Below you find the formation energy and volume per atom of 10 crystals of space group P3m1 that contain nitrogen. None of these values were measured. They were calculated with SevenNet-l3i5 in SevenNet.

| crystal | formation energy (eV/atom) | volume per atom (Å³) |
|---|---|---|
| In2SbN | 0.24 | 23.54 |
| AlInSbN | 0.01 | 22.47 |
| ZnPbPN | 0.33 | 19.50 |
| ZnSnN2 | 0.11 | 14.12 |
| ZnGeN2 | -0.04 | 11.97 |
| YGaBN3 | -0.40 | 11.87 |
| ScGaBN3 | -0.65 | 10.83 |
| ZnSiN2 | -0.50 | 10.78 |
| HfNbMo2N4 | -0.79 | 10.69 |
| ScAlBN3 | -0.95 | 10.34 |

A pattern appears when we sort by volume per atom. As the volume per atom becomes larger, the formation energy mostly becomes higher. Some crystals may break the pattern. Be careful with this trend. For In2SbN, the volume per atom is 23.54 Å³ and the formation energy is 0.24 eV/atom. For ZnPbPN, the volume per atom is 19.50 Å³ and the formation energy is 0.33 eV/atom. Here the larger volume per atom comes with a formation energy that is lower. Some crystals contain boron. There are 3 of them. On average, their formation energy is -0.67 eV/atom. For the others, the average is -0.09 eV/atom. Which crystal has the highest formation energy? The answer is ZnPbPN, with 0.33 eV/atom. The lowest formation energy is found for ScAlBN3, with -0.95 eV/atom.

Keep one limit in mind. These calculations do not show whether all of these crystals can be made. Some are known only on paper.